Results for point defects in crystals that contain silicon: distance to the site's neighbours, substitution energy and change in volume per atom

Below are 14 point defects in crystals that contain silicon with their distance to the site's neighbours, substitution energy and change in volume per atom. The values come from calculations with MACE-MPA-0, run in MACE 0.3.16.

```
crystal	crystal structure	defect	mean distance to neighbours (Å)	substitution energy (eV)	change in volume (%)
V3Co2NiSi3	P3m1	Zn-doped, cell of 36 atoms	2.48	1.57	0.859
WSi2	I4/mmm	Ga-doped, cell of 27 atoms	2.64	0.90	0.539
Si3Ge3N8	P-6	C-doped, cell of 42 atoms	1.82	2.47	0.484
YSi2	I4_1/amd	Ge-doped, cell of 30 atoms	2.40	0.22	0.695
Si4Ge3C	Cm	B-doped, cell of 32 atoms	2.08	-0.44	0.986
SiGe	Imm2	Bi-doped, cell of 32 atoms	2.70	0.80	0.369
SiO2	P1	Ga-doped, cell of 24 atoms	1.84	4.56	3.039
SiC	P3m1	Ge-doped, cell of 70 atoms	2.24	4.36	2.255
SiGeS4	I-4	B-doped, cell of 30 atoms	1.94	0.63	-2.882
ZrHfSi2O8	I-4	Ga-doped, cell of 24 atoms	1.87	4.30	3.307
TiTaSi4	F222	As-doped, cell of 36 atoms	2.88	0.34	0.405
AlCuSi2N4	I-4	Pb-doped, cell of 32 atoms	2.22	5.26	4.479
CoSi2	fluorite	Na-doped, cell of 24 atoms	2.47	2.94	2.492
Co3NiSi8	Pm-3m	In-doped, cell of 24 atoms	2.47	1.63	2.699
```

A higher substitution energy goes with a larger change in volume per atom in most cases here. Not every pair fits. For C-doped Si3Ge3N8 the substitution energy is 2.47 eV, for B-doped Si4Ge3C it is -0.44 eV, so C-doped Si3Ge3N8 has the higher substitution energy. Its change in volume per atom, 0.484 %, is still smaller than that of B-doped Si4Ge3C, 0.986 %. Pb-doped AlCuSi2N4 has the largest change in volume per atom in the table, 4.479 %. B-doped SiGeS4 has the smallest change in volume per atom, -2.882 %.

Each defect is neutral. Its energy assumes atoms are exchanged with the pure elements.